Crystals that contain tellurium compared by maximum atomic spin moment, degree of spin polarisation near the Fermi level and Fermi velocity

This table covers 9 crystals that contain tellurium. Their maximum atomic spin moment, degree of spin polarisation near the Fermi level and Fermi velocity were calculated in VASP at the LDA level.

| crystal | structure | max. spin moment of an atom (μB) | degree of spin polarisation (%) | mean Fermi velocity (×10⁵ m/s) |
|---|---|---|---|---|
| MnTe | rock salt | 3.5 | 47.92 | 4.68 |
| MnCdTe2 | P-3m1 | 3.7 | 13.30 | 3.46 |
| Cr3Te | Fm-3m | 1.4 | 43.61 | 2.52 |
| CsTiTeSe | Pmm2 | 0.8 | 83.32 | 1.30 |
| CeTe | rock salt | 0.7 | 68.83 | 1.03 |
| CeTe | CsCl type | 1.0 | 75.15 | 1.01 |
| SmTe | rock salt | 5.5 | 96.59 | 0.45 |
| CeTe | zinc blende | 1.2 | 80.78 | 0.43 |
| SmTe | NiAs type | 5.6 | 97.64 | 0.27 |

Of all entries, SmTe (NiAs type) has the highest degree of spin polarisation near the Fermi level, at 97.64 %, and MnCdTe2 the lowest, at 13.30 %. As the degree of spin polarisation near the Fermi level rises, the Fermi velocity mostly drops, though not in every case. Compare CsTiTeSe and CeTe (CsCl type): CsTiTeSe has the higher degree of spin polarisation near the Fermi level, 83.32 % against 75.15 %, yet its Fermi velocity of 1.30 ×10⁵ m/s is higher than the 1.01 ×10⁵ m/s found for CeTe (CsCl type).